Results: net spin moment per atom and mean nearest-neighbour distance for crystals that contain erbium

I used the unnamed code with r2SCAN to calculate the net spin moment per atom and mean nearest-neighbour distance of the 7 crystals that contain erbium in this table.

| crystal | net moment per atom (μB) | mean nearest-neighbour distance (Å) |
|---|---|---|
| ErAl2 (cubic Laves) | 1.05 | 2.9102 |
| KErH2 (P-3m1) | 0.76 | 2.5379 |
| ErNbInC (P6_3mc) | 0.75 | 2.4730 |
| RbErO2 (R-3m) | 0.75 | 2.4477 |
| ErTaC2 (R-3m) | 0.74 | 2.2924 |
| ErNbC2 (R-3m) | 0.74 | 2.3005 |
| KErZnH6 (P3m1) | 0.33 | 1.9088 |

Of all entries, ErAl2 comes out with the largest net spin moment per atom (1.05 μB). The smallest net spin moment per atom is that of KErZnH6, at 0.33 μB. Sorting by mean nearest-neighbour distance roughly sorts by net spin moment per atom too, since larger mean nearest-neighbour distances tend to come with larger net spin moments per atom.